### Table of longitudinal speed of sound, volume per atom and bulk modulus for crystals of space group Cm

The table covers 20 crystals of space group Cm. Each row gives the longitudinal speed of sound, volume per atom and bulk modulus as calculated with PET-OMAD-S in UPET 0.3.1.

| crystal | longitudinal speed of sound (km/s) | volume per atom (Å³) | bulk modulus (GPa) |
|---|---|---|---|
| Zn2CdHgP2BrCl | 3.212 | 25.14 | 34.68 |
| Al2In6Sb7As | 3.675 | 32.21 | 44.55 |
| AlIn5Sb4As2 | 3.670 | 31.34 | 45.48 |
| MgZnSe2 | 4.285 | 24.23 | 53.30 |
| GaIn4As5 | 3.989 | 27.09 | 53.52 |
| ZnCd4SeS4 | 4.151 | 24.12 | 60.37 |
| Zn4TeSe2S | 4.317 | 22.87 | 60.73 |
| Ga4SbAs2P | 4.605 | 23.35 | 61.81 |
| Al3Ga3InAs7 | 4.808 | 23.53 | 62.94 |
| Si4Ge5Sn | 5.248 | 22.46 | 69.96 |
| Si8Ge3C | 6.538 | 19.72 | 82.63 |
| Si7Ge2C | 7.273 | 18.03 | 95.52 |
| ScAl2B5P8 | 7.915 | 14.55 | 100.04 |
| Ti4Al3Mo | 6.397 | 15.77 | 121.43 |
| MgAl4GeN6 | 9.271 | 10.91 | 177.97 |
| YScB4N6 | 8.794 | 8.09 | 207.35 |
| TaNbN | 5.758 | 13.15 | 248.43 |
| Pt3W2Ge | 4.542 | 14.97 | 269.95 |
| HfWN2 | 5.863 | 10.84 | 288.64 |
| AlB3N4 | 13.070 | 7.01 | 300.11 |

The bulk modulus ranges from 34.68 GPa for Zn2CdHgP2BrCl up to 300.11 GPa for AlB3N4. There is a tendency for the volume per atom to be smaller where the bulk modulus is higher. The trend breaks for Pt3W2Ge and MgAl4GeN6. Although Pt3W2Ge has the higher bulk modulus of the two (269.95 GPa and 177.97 GPa), its volume per atom is larger, at 14.97 Å³ against 10.91 Å³. The 5 crystals that contain nitrogen have a mean bulk modulus of 244.50 GPa, against 81.13 GPa for the rest. The calculations do not settle whether each of these crystals can be made. Some are paper structures only.